This table covers 9 sheets that contain sulfur. Their electron affinity, ionisation energy and minimum direct gap were obtained from calculations with PBEsol+D3 in GPAW. A relaxation with PBE+D3(BJ) preceded these calculations and supplied the crystal structures.

| crystal | form | electron affinity (eV) | ionisation energy (eV) | minimum direct gap (eV) |
|---|---|---|---|---|
| GeS2 | 2 layers | 4.42 | 5.622 | 1.46 |
| SiS2 | 2 layers | 3.36 | 6.453 | 3.22 |
| SnS2 | 3 layers | 5.17 | 6.549 | 1.70 |
| SnSeS | 5 layers | 5.26 | 5.966 | 0.90 |
| Sb2S3 | single layer | 4.71 | 5.999 | 1.30 |
| Ga3SeS2 | 2 layers | 4.02 | 5.733 | 1.75 |
| BiSbS3 | single layer | 4.93 | 6.071 | 1.35 |
| In2SeS | 2 layers | 4.91 | 5.979 | 1.16 |
| GaS | 4 layers | 4.09 | 5.711 | 1.79 |

As the electron affinity increases, the minimum direct gap tends to decrease. One departure from the trend concerns SnS2 and Sb2S3. The electron affinity is 5.17 eV for SnS2 and 4.71 eV for Sb2S3, while the minimum direct gap is 1.70 eV and 1.30 eV respectively, so the minimum direct gap of SnS2 is larger. Of all entries, the largest minimum direct gap belongs to SiS2 (3.22 eV) and the smallest minimum direct gap to SnSeS (0.90 eV).